Maximum zone-centre phonon frequency without LO shift, lattice parameter a and formation energy of crystals of space group Pmmm that contain sulfur

For 11 crystals of space group Pmmm that contain sulfur, the maximum zone-centre phonon frequency without LO shift, lattice parameter a and formation energy were calculated with PET-OMat-S, using UPET. The values are given in the table below. It should be noted that the mean atomic mass is taken from the formula rather than from the calculations.

```
crystal	max. phonon at Γ, no LO shift (cm⁻¹)	mean atomic mass (u)	a (Å)	formation energy (eV/atom)
NiS3	340.23	39	3.469	0.186
LiSbS2	360.50	48	3.416	-0.449
MgSnS2	303.73	52	3.834	-0.863
ZnSnS2	272.18	62	3.752	-0.410
AgSbS2	253.54	73	3.572	-0.025
CdSnS2	231.82	74	3.989	-0.454
Ge2Sn2TeS3	216.89	76	4.078	-0.222
Ge4TeSe2S	167.57	76	4.020	-0.147
Cd2Sn2TeS3	216.21	86	4.082	-0.374
Hg2Sn2TeS3	202.28	108	4.058	-0.177
Pb4TeSe2S	164.39	143	4.403	-0.507
```

A higher mean atomic mass tends to go with a lower maximum zone-centre phonon frequency without LO shift in this table. This does not hold for Cd2Sn2TeS3 and Ge4TeSe2S. The mean atomic mass of Cd2Sn2TeS3 is higher (86 u against 76 u), but its maximum zone-centre phonon frequency without LO shift is higher (216.21 cm⁻¹ against 167.57 cm⁻¹).